The table lists 6 point defects in crystals that contain gallium together with their distance to the site's neighbours and change in volume per atom. All values were calculated with PBE in Quantum ESPRESSO 7.5.

```
crystal	crystal structure	defect	mean distance to neighbours (Å)	change in volume (%)
La2AlGaO6	R-3	Ca-doped, cell of 30 atoms	2.3881	-0.8
Ga3Sb2P	P3m1	16.7% Hg	2.5892	3.0
GaSb	zinc blende	25% Cd	2.7878	3.8
AlGa5N6	P31m	5.56% C	1.9717	0.7
GaIn3N4	Pm	16.7% Pb	2.2681	3.0
AlGa5P6	P3m1	20% Sn	2.6679	6.2
```

The distance to the site's neighbours is largest for GaSb with 25% Cd (2.7878 Å) and smallest for AlGa5N6 with 5.56% C (1.9717 Å). For most crystals here, the change in volume per atom and the distance to the site's neighbours change in the same direction. A larger change in volume per atom usually comes with a larger distance to the site's neighbours. The tendency does not hold everywhere. Take AlGa5N6 with 5.56% C and Ca-doped La2AlGaO6. The change in volume per atom of AlGa5N6 with 5.56% C is 0.7 % and that of Ca-doped La2AlGaO6 is -0.8 %, so AlGa5N6 with 5.56% C has the larger change in volume per atom. Even so, the distance to the site's neighbours of AlGa5N6 with 5.56% C is smaller than that of Ca-doped La2AlGaO6, 1.9717 Å compared with 2.3881 Å.